Table of ionisation energy, electron affinity and band gap for sheets that contain bismuth

I ran LDA calculations in GPAW 26.7.0 for 13 sheets that contain bismuth and collected their ionisation energy, electron affinity and band gap in the table below. Before these calculations, all structures had been relaxed with PBE.

```
crystal        ionisation energy (eV)  electron affinity (eV)  band gap (eV)
BiSbI2Br4                        6.59                     4.2          2.380
BiSbBr6                          6.83                     4.4          2.470
CaBiS2F                          5.40                     4.6          0.789
ScBiS3                           6.73                     4.7          2.011
Bi5SbTe9                         5.58                     4.8          0.759
Sc2BiSbTe4Se2                    5.56                     4.9          0.627
InBiS3                           6.68                     5.1          1.587
Bi2As4Te3Se6                     5.77                     5.2          0.622
Bi2Sb4Te3Se6                     5.79                     5.2          0.625
BiSb3Se6                         5.85                     5.4          0.488
Bi2Sb2Se5S                       5.89                     5.4          0.494
Bi5SbSe9                         6.06                     5.4          0.637
Bi5SbS9                          6.41                     5.6          0.768
```

The band gap ranges from 0.488 eV for BiSb3Se6 to 2.470 eV for BiSbBr6. Crystals with a larger band gap tend to have a smaller electron affinity, though not in every case. I find that Bi5SbS9 and Bi2As4Te3Se6 break the tendency. Bi5SbS9 has the larger band gap (0.768 eV to 0.622 eV), while its electron affinity, 5.6 eV, is larger than that of Bi2As4Te3Se6, 5.2 eV. I split the table into the 6 crystals that contain selenium and the remainder. The mean band gap is 0.582 eV in the first group and 1.538 eV in the second.